## Comparing point defects in crystals that contain oxygen by defect formation energy and maximum gap near the Fermi level

The table brings together 9 point defects in crystals that contain oxygen and their defect formation energy and maximum gap near the Fermi level, every figure the result of a calculation with PBEsol, run in Quantum ESPRESSO 7.5.

| crystal | crystal structure | defect | defect formation energy (eV) | max. gap near the Fermi level (eV) |
|---|---|---|---|---|
| LaYO3 | P3m1 | La vacancy, +2% biaxial strain in the (0001) plane, cell of 29 atoms | 12.604 | 3.982 |
| GaPbBO4 | Pnma | B vacancy, cell of 27 atoms | 10.444 | 2.717 |
| Ta3NbO10 | P1 | O vacancy (site 1 of 10), cell of 27 atoms | 6.388 | 2.129 |
| SrTiO3 | cubic perovskite | Sr vacancy, cell of 39 atoms | 8.785 | 2.034 |
| Mg2ZnO3 | C2/m | O vacancy (next to 3 Mg and 3 Zn), −1% biaxial strain in the (11-20) plane, cell of 23 atoms | 5.278 | 1.984 |
| LiTa2AgO6 | R3 | Ta vacancy (site 2 of 2), cell of 39 atoms | 13.277 | 1.891 |
| Li8TiO6 | P6_3cm | O vacancy (next to 6 Li and 1 Ti), cell of 29 atoms | 6.232 | 1.885 |
| NaRhO2 | R-3m | O vacancy, cell of 27 atoms | 2.942 | 1.040 |
| MgZn3O4 | P3m1 | Mg interstitial, −2% biaxial strain in the (0001) plane, cell of 33 atoms | 1.457 | 0.884 |

Where the maximum gap near the Fermi level is larger, the defect formation energy is usually higher as well. The comparison of the O vacancy in Ta3NbO10 with the Ta vacancy in LiTa2AgO6 goes against the trend. With 2.129 eV to 1.891 eV, the O vacancy in Ta3NbO10 has the larger maximum gap near the Fermi level, but with 6.388 eV to 13.277 eV, its defect formation energy is the lower of the two. No crystal in the table has a maximum gap near the Fermi level above that of the La vacancy in LaYO3, which comes to 3.982 eV, and none falls below that of the Mg interstitial in MgZn3O4, at 0.884 eV. The Ta vacancy in LiTa2AgO6 (1.891 eV) and the O vacancy in Li8TiO6 (1.885 eV) are a near match in maximum gap near the Fermi level. In defect formation energy, however, they stand well apart, at 13.277 eV and 6.232 eV. The defects here are neutral, and their energies refer to atoms exchanged with the pure elements.